Computed shear modulus, elastic constant C12 and elastic constant C11 for crystals that contain barium

Below are 7 crystals that contain barium. The shear modulus, elastic constant C12 and elastic constant C11 shown for them are PBEsol results from the unnamed code.

```
crystal    structure  shear modulus (GPa)  C12 (GPa)  C11 (GPa)
BaLi5         P6/mmm                  4.6          9       18.8
BaGa2         P4/nmm                 20.4         16       65.1
Ba2Ag2SbP      P-6m2                 29.2         43      108.1
BaMnF6         Fm-3m                 15.8         12      114.4
Ba2VInO6      P4/mmm                 81.9         92      260.1
Ba2NbInO6     P4/mmm                 83.1         93      295.7
Ba2TaInO6     P4/mmm                 86.1         93      311.8
```

Now split the table. 3 crystals contain indium. Their mean elastic constant C12 is 93 GPa. The others average 20 GPa. Now compare the elastic constant C12 with the shear modulus. Crystals whose elastic constant C12 is higher mostly have a higher shear modulus too. This is a tendency, not a strict rule. Whether all of these crystals can be made is a separate question. Calculations like these do not answer it. Some of the crystals exist only on paper.